For 15 films with (010) faces, the table gives the work function and density of states near the Fermi level as calculated with LDA using Quantum ESPRESSO. Relaxation of the crystal structures was done first, with PBEsol.

\begin{tabular}{lrrrr}
\hline
crystal & crystal structure & film & work function (eV) & DOS within 0.2 eV of the Fermi level (states/eV per atom) \\
\hline
Ti2Al3Ir(010) & – & 12 Å, Ir at the surface & 4.4 & 0.8 \\
TaW2Mo(010) & Cmm2 & 6.8 Å & 5.0 & 1.0 \\
FeNiPd(010) & Imm2 & 7.0 Å & 4.9 & 1.2 \\
HfTiGe2(010) & Amm2 & 7.6 Å & 4.1 & 0.8 \\
TiAl2(010) & – & 12 Å, Al at the surface & 4.5 & 0.5 \\
Ni2PtIrSi4(010) & – & 12 Å, Ir at the surface & 5.1 & 0.4 \\
PtIrSi2(010) & P2\_1/m & 7.1 Å & 5.1 & 0.4 \\
TaNb2CN2(010) & Imm2 & 8.8 Å & 3.6 & 0.4 \\
ZrSi(010) & Cmcm & 9.9 Å & 3.5 & 0.9 \\
TaNbAsP(010) & Imm2 & 5.1 Å & 4.7 & 0.9 \\
NiPdSi2(010) & Pmn2\_1 & 16.1 Å & 5.0 & 0.4 \\
Ti2SiGe(010) & – & 7 Å, Ge at the surface & 4.2 & 0.8 \\
NbPt2(010) & Immm & 9.9 Å & 5.0 & 0.8 \\
TiSi(010) & Cmmm & 10.3 Å & 3.9 & 0.7 \\
Mo2C(010) & Pbcn & 12.0 Å & 4.5 & 0.6 \\
\hline
\end{tabular}

Crystals that contain platinum, 3 in number, average 5.1 eV in work function. The remaining ones average 4.4 eV. No clear link between the density of states near the Fermi level and the work function appears in these data.